Listed: density, band gap and formation energy of 13 crystals of four elements. All values were calculated with WC in SIESTA 5.4.2.

```
crystal,structure,density (g/cm³),band gap (eV),formation energy (eV/atom)
ZnCu2SiS4,I-4,4.1,1.799,-0.6634
Ca2ZrTiO6,I4/m,4.3,2.859,-3.4090
KLaTi2O6,Amm2,5.2,1.807,-3.2889
Cs4NiPdAs4,C2/m,5.2,0.420,-0.5618
HfTiSi2O8,I-4m2,5.6,2.610,-3.1565
HfSi2GeO8,I-4m2,5.9,1.284,-2.6211
CaHfO2F2,R3m,6.6,4.535,-3.7673
InAgSeS,R3m,6.7,0.000,-0.3896
Mn4Sn2CN,P-3m1,8.0,0.000,-0.1126
Ba2HfPbO6,P4/mmm,8.3,1.121,-2.7016
Nb3Mo2CN4,Amm2,8.5,0.000,-1.1341
NbSnPb2O6,I4/m,8.6,0.000,-1.8477
Cu2AgAu3Sn2,Pm,12.7,0.000,-0.0325
```

Averaged over the 7 crystals that contain oxygen, the band gap is 2.031 eV. Over the remaining crystals it is 0.370 eV. A higher formation energy tends to go with a smaller band gap, though not in every case. Against the tendency, the band gap of Cs4NiPdAs4 is larger than that of NbSnPb2O6 (0.420 eV against 0.000 eV), although Cs4NiPdAs4 has the higher formation energy (-0.5618 eV/atom against -1.8477 eV/atom).